## Computed maximum atomic spin moment and gap between filled and empty levels for point defects in crystals that contain chlorine

The table lists the maximum atomic spin moment and gap between filled and empty levels of 6 point defects in crystals that contain chlorine, calculated with PBEsol in CP2K 2026.2. All structures used here had previously been relaxed with PBE.

| crystal | crystal structure | defect | max. spin moment of an atom (μB) | gap between filled and empty levels (eV) |
|---|---|---|---|---|
| Li2BrCl | P4/mmm | Li interstitial, cell of 33 atoms | 0.88 | 0.46 |
| Rb2CaSnCl6 | R3 | Cl vacancy (site 1 of 2), cell of 29 atoms | 0.85 | 0.81 |
| LaCl3 | P6_3/m | Se-doped, cell of 24 atoms | 0.83 | 0.51 |
| NaLiBrCl | R3m | S-doped, −1.5% biaxial strain in the (0001) plane, cell of 28 atoms | 0.77 | 0.00 |
| Ca3PCl3 | Pm-3m | Ge-doped, cell of 28 atoms | 0.59 | 0.00 |
| CsRbZrCl6 | F-43m | Cs vacancy, cell of 35 atoms | 0.04 | 0.00 |

As a tendency, crystals whose gap between filled and empty levels is larger also have a larger maximum atomic spin moment. The tendency does not hold for the Cl vacancy in Rb2CaSnCl6 and the Li interstitial in Li2BrCl: the gap between filled and empty levels of the Cl vacancy in Rb2CaSnCl6 is larger (0.81 eV against 0.46 eV), but its maximum atomic spin moment, 0.85 μB, is smaller than that of the Li interstitial in Li2BrCl, 0.88 μB.